Formation energy and refractive index across crystals of space group Pnnm

Below are 10 crystals of space group Pnnm. For each one, the table shows the formation energy and refractive index that come out of our PBEsol calculations in VASP 6.6.1.

| crystal | formation energy (eV/atom) | long-wavelength refractive index |
|---|---|---|
| CN | 0.179 | 2.30 |
| CaF2 | -3.901 | 1.46 |
| SrCl2 | -2.497 | 1.63 |
| SiN | -0.973 | 2.31 |
| ZnCl2 | -1.087 | 2.03 |
| CaBr2 | -2.179 | 1.82 |
| GaSe | -0.460 | 2.96 |
| CaI2 | -1.792 | 2.00 |
| CaCl2 | -2.444 | 1.69 |
| CdCl2 | -1.094 | 1.97 |

When the formation energy goes up, the refractive index mostly goes up with it. CN breaks this: its formation energy is 0.179 eV/atom against -0.973 eV/atom for SiN, so it has the higher formation energy, yet its refractive index of 2.30 is lower than the 2.31 of SiN.